Listed are 9 crystals that contain oxygen together with their effective electron mass, minimum direct gap and formation energy. The values were calculated in Quantum ESPRESSO with PBE. No calculation enters the mean atomic mass, which is determined by the formula of each crystal.

| crystal | mean atomic mass (u) | electron mass (mₑ) | minimum direct gap (eV) | formation energy (eV/atom) |
|---|---|---|---|---|
| Sc3AlO6 (R3) | 25.78 | 2.522 | 4.5 | -3.3412 |
| CaCO3 (Pnma) | 20.02 | 1.419 | 4.7 | -2.2928 |
| CaZrO3 (P4mm) | 35.86 | 0.702 | 4.0 | -3.1577 |
| Ag6MoSiO8 (R3) | 56.20 | 0.596 | 0.9 | -1.0269 |
| La3LuO6 (R-3) | 68.77 | 0.594 | 3.9 | -3.4785 |
| Li2Hf2O5 (P4/mmm) | 50.09 | 0.519 | 2.6 | -2.7145 |
| Ca2TaInO6 (P4/mmm) | 47.19 | 0.457 | 2.8 | -2.4866 |
| Cs6IClO2 (P-6m2) | 99.18 | 0.369 | 1.7 | -1.3480 |
| KLaSn2O6 (P4/mmm) | 51.14 | 0.192 | 1.7 | -2.0848 |

Crystals with a larger effective electron mass tend, on the whole, to have a larger minimum direct gap as well. Ag6MoSiO8 and Ca2TaInO6 illustrate that the relation is not strict: Ag6MoSiO8 has the larger effective electron mass of the two (0.596 mₑ against 0.457 mₑ), yet the smaller minimum direct gap (0.9 eV against 2.8 eV). For Ag6MoSiO8 and La3LuO6 the effective electron mass is nearly identical (0.596 mₑ and 0.594 mₑ), while the minimum direct gap differs noticeably (0.9 eV and 3.9 eV).